Computed Fermi velocity, formation energy and density of states near the Fermi level for crystals that contain yttrium

The table covers 17 crystals that contain yttrium. Each row gives the Fermi velocity, formation energy and density of states near the Fermi level as calculated with r2SCAN in the unnamed plane-wave code.

| crystal | mean Fermi velocity (×10⁵ m/s) | formation energy (eV/atom) | DOS within 0.2 eV of the Fermi level (states/eV per atom) |
|---|---|---|---|
| LaY (P3m1) | 2.29 | 0.012 | 1.5 |
| YTe (WC type) | 2.75 | −1.504 | 1.3 |
| YPdSn (half-Heusler) | 3.16 | −0.938 | 1.0 |
| YPtSn (half-Heusler) | 3.36 | −1.141 | 1.0 |
| Y2CN (R-3m) | 3.68 | −1.018 | 0.7 |
| Y2ZnPt (P4/mmm) | 5.15 | −0.866 | 0.5 |
| YAu (CsCl type) | 6.87 | −0.941 | 0.5 |
| GdYGe2 (Amm2) | 4.47 | −0.950 | 0.5 |
| YGe (Cmcm) | 5.00 | −0.996 | 0.5 |
| YMg3 (Fm-3m) | 6.82 | −0.103 | 0.4 |
| YSi2 (R-3m) | 5.77 | −0.602 | 0.4 |
| YGa2 (P6/mmm) | 6.86 | −0.787 | 0.4 |
| YAu2 (I4/mmm) | 6.88 | −0.932 | 0.3 |
| YInP2 (P4/mmm) | 5.36 | −0.906 | 0.3 |
| YB2 (P6/mmm) | 6.47 | −0.642 | 0.3 |
| YZrN2 (R-3m) | 8.39 | −1.988 | 0.2 |
| YHfN2 (R-3m) | 9.10 | −1.988 | 0.2 |

- The extremes of the Fermi velocity are YHfN2 at 9.10 ×10⁵ m/s and LaY at 2.29 ×10⁵ m/s.
- The density of states near the Fermi level and the Fermi velocity tend to move in opposite directions in this table.
- Compare YAu with YInP2: at 0.5 states/eV per atom against 0.3 states/eV per atom, the density of states near the Fermi level of YAu is higher, while its Fermi velocity of 6.87 ×10⁵ m/s is higher than the 5.36 ×10⁵ m/s of YInP2.
- Of these crystals, 3 contain nitrogen. Their mean Fermi velocity is 7.06 ×10⁵ m/s, while the others have a mean of 5.09 ×10⁵ m/s.